How crystals of space group P6_3/mmc that contain antimony compare in basal-plane thermal expansion coefficient at 300 K, lattice parameter c and heat capacity at 300 K

Using VASP 6.6.1 and PBEsol, we calculated the basal-plane thermal expansion coefficient at 300 K, lattice parameter c and heat capacity at 300 K for 6 crystals of space group P6_3/mmc that contain antimony, and the table shows the results. The average atomic mass comes from the chemical formula rather than from the calculations.

```
crystal,basal-plane thermal expansion coefficient at 300 K (×10⁻⁶/K),c (Å),mean atomic mass (u),isobaric heat capacity at 300 K (J/(K·mol of atoms))
Li3Sb,20.9,8.26,35.65,22.26
BaLiSb,21.6,8.94,88.68,23.77
SrAuSb,11.6,8.63,135.45,24.89
BaAgSb,13.1,9.13,122.32,24.90
BaAuSb,11.9,9.23,152.02,25.00
K3Sb,31.1,10.68,59.76,25.36
```

Crystals with a larger lattice parameter c tend to have a higher heat capacity at 300 K as well, though not in every case. The trend does not hold for BaLiSb and SrAuSb. With 8.94 Å against 8.63 Å, BaLiSb is the one whose lattice parameter c is larger, but its heat capacity at 300 K is lower (23.77 J/(K·mol of atoms) against 24.89 J/(K·mol of atoms)). Of all the crystals here, K3Sb has the highest heat capacity at 300 K (25.36 J/(K·mol of atoms)) and Li3Sb the lowest (22.26 J/(K·mol of atoms)).